**Computed ionisation energy, band gap and electron affinity for films that contain arsenic**

The table below lists the ionisation energy, band gap and electron affinity of 11 films that contain arsenic, all calculated with PBEsol+D3(BJ) in VASP. The geometries entering these calculations come from an earlier relaxation with PBEsol.

| crystal | crystal structure | film | ionisation energy (eV) | band gap (eV) | electron affinity (eV) |
|---|---|---|---|---|---|
| AlGaAsN(11-20) | P3m1 | 10.6 Å | 4.48 | 0.3 | 4.184 |
| GaInBiAs(11-20) | R3m | 11.0 Å | 4.40 | 0.3 | 4.084 |
| In2AsN(11-20) | P3m1 | 7.7 Å | 4.93 | 0.4 | 4.550 |
| CdAs(010) | Pbca | 11.7 Å | 4.63 | 0.4 | 4.199 |
| InBAsP(11-20) | P3m1 | 7.4 Å | 4.88 | 0.7 | 4.182 |
| AlGa3In2As6(10-10) | P31m | 6.1 Å | 5.20 | 0.8 | 4.438 |
| Al3InSb3As(11-20) | R3m | 4.3 Å | 4.29 | 0.8 | 3.458 |
| AlGaInAs3(10-10) | – | 7 Å, As at the surface | 4.93 | 0.9 | 4.047 |
| Cd2AsBr(11-20) | P3m1 | 6.7 Å | 5.30 | 1.1 | 4.191 |
| GaAlAs2(010) | Pmc2_1 | 13.8 Å | 5.10 | 1.2 | 3.925 |
| GaAs(110) | zinc blende | 4.0 Å | 5.23 | 1.5 | 3.744 |

If the crystals are compared in pairs, the one with the larger band gap mostly has the higher ionisation energy too. Al3InSb3As(11-20) and In2AsN(11-20) go against this trend. Al3InSb3As(11-20) has the larger band gap of the two (0.8 eV against 0.4 eV), yet its ionisation energy, 4.29 eV, is lower than that of In2AsN(11-20), 4.93 eV.